Computed change in volume per atom and distance to the site's neighbours for point defects in crystals that contain tungsten

We computed the change in volume per atom and distance to the site's neighbours of 8 point defects in crystals that contain tungsten at the PBE+D3(BJ) level in VASP 6.6.1, and the table gathers the values.

```
crystal,crystal structure,defect,change in volume (%),mean distance to neighbours (Å)
NbWS4,P-6m2,6.25% P,-0.46,2.429
WMo3TeSe7,Cm,"S-doped, cell of 24 atoms",-0.73,2.409
WMo3Se5S3,P3m1,"As-doped, cell of 36 atoms",-0.19,2.534
Ti2WMoS8,P3m1,"As-doped, cell of 36 atoms",-0.22,2.553
W3Se2S4,P3m1,"I-doped, cell of 36 atoms",2.02,2.789
W4TeSe7,P3m1,"Sb-doped, cell of 36 atoms",0.45,2.756
WSe2,P6_3/mmc,"Bi-doped, +2.4% biaxial strain in the (0001) plane, cell of 24 atoms",1.54,2.864
W3MoSe3S5,Cm,"Bi-doped, cell of 24 atoms",2.58,2.866
```

Crystals with a larger distance to the site's neighbours tend to have a larger change in volume per atom as well, though not necessarily without exceptions. As-doped Ti2WMoS8 and As-doped WMo3Se5S3 run against this pattern. As-doped Ti2WMoS8 has the larger distance to the site's neighbours (2.553 Å vs. 2.534 Å), and still its change in volume per atom, −0.22 %, is smaller than the −0.19 % found for As-doped WMo3Se5S3. Bi-doped W3MoSe3S5 has the largest change in volume per atom in the table, at 2.58 %, and S-doped WMo3TeSe7 has the smallest change in volume per atom, at −0.73 %.